Listed here are 9 elemental crystals together with their longitudinal speed of sound and density, as calculated in UPET at the PET-MAD-S 1.6 level.

| crystal | structure | longitudinal speed of sound (km/s) | density (g/cm³) |
|---|---|---|---|
| Pt | fcc | 3.47 | 21.01 |
| Cu | fcc | 4.55 | 9.21 |
| Zr | fcc | 3.84 | 6.41 |
| Y | fcc | 3.64 | 4.43 |
| Ba | bcc | 2.19 | 3.62 |
| C | diamond | 17.31 | 3.55 |
| S | Pm-3m | 5.63 | 3.12 |
| Al | fcc | 6.67 | 2.81 |
| Si | diamond | 8.35 | 2.31 |

The highest longitudinal speed of sound here belongs to C (17.31 km/s), and the lowest to Ba (2.19 km/s). There is a broad tendency for the longitudinal speed of sound to fall as the density rises, with some exceptions.

Cu does not follow this pattern: its density is higher than that of Ba (9.21 g/cm³ against 3.62 g/cm³), yet its longitudinal speed of sound is higher (4.55 km/s against 2.19 km/s). Comparing C with Al gives a further exception. Although the density is higher for C (3.55 g/cm³) than for Al (2.81 g/cm³), the longitudinal speed of sound of C (17.31 km/s) is higher than that of Al (6.67 km/s). The density of Ba, 3.62 g/cm³, is close to that of C, 3.55 g/cm³. Their longitudinal speed of sound, however, is quite different, at 2.19 km/s and 17.31 km/s.